We calculated the defect formation energy and outward shift of the neighbours of 15 point defects in crystals that contain gold with SevenNet-0, using SevenNet. The table shows the results.

| crystal | crystal structure | defect | defect formation energy (eV) | mean outward shift of neighbours (Å) |
|---|---|---|---|---|
| YAuO2 | P6_3/mmc | Y-on-Au antisite, −1.5% biaxial strain in the (0001) plane, cell of 32 atoms | -3.9 | 0.1 |
| In4Au | I4/mmm | Au vacancy, cell of 24 atoms | -0.5 | -0.1 |
| Al4CuAu | I422 | Cu-on-Al antisite, cell of 24 atoms | 0.0 | 0.0 |
| Li2AlAuAs2 | R3m | Au-on-Al antisite, cell of 24 atoms | 0.2 | 0.1 |
| AuPdSn8 | C222 | Sn vacancy (site 1 of 2), cell of 29 atoms | 0.3 | 0.1 |
| CuAu7 | C2/m | Au vacancy (site 3 of 4), cell of 23 atoms | 0.4 | -0.1 |
| Au2O | Pn-3m | O vacancy, cell of 23 atoms | 0.5 | -0.3 |
| Na4AuPd3Pb4 | C222 | Na vacancy, cell of 23 atoms | 0.7 | -0.1 |
| CaAl9CoAu | P-6m2 | Al vacancy (2-fold site), cell of 23 atoms | 0.8 | -0.1 |
| Sr2AgAuP2 | P-6m2 | P-on-Au antisite, cell of 24 atoms | 0.8 | 0.0 |
| ZnAu | CsCl type | Zn-on-Au antisite, cell of 32 atoms | 0.8 | 0.0 |
| Na2AuSn | F-43m | Au vacancy, cell of 31 atoms | 1.3 | 0.0 |
| Zr2AuIrSn2 | R3m | Au vacancy, cell of 23 atoms | 1.4 | -0.1 |
| CaAl8Au4Si | P4mm | Au vacancy (site 3 of 4), cell of 27 atoms | 2.0 | -0.2 |
| NaAuF4 | I4/mcm | Au vacancy, cell of 23 atoms | 4.3 | 0.3 |

For these crystals, knowing the outward shift of the neighbours says little about the defect formation energy. The Au vacancy in NaAuF4 has the highest defect formation energy in the table, 4.3 eV, and the Y-on-Au antisite in YAuO2 has the lowest, -3.9 eV. Taking the 3 crystals that contain sodium separately, their mean defect formation energy is 2.1 eV, compared with 0.2 eV for the remaining crystals.

The defects are neutral, and their energies are given for atoms exchanged with the pure elements.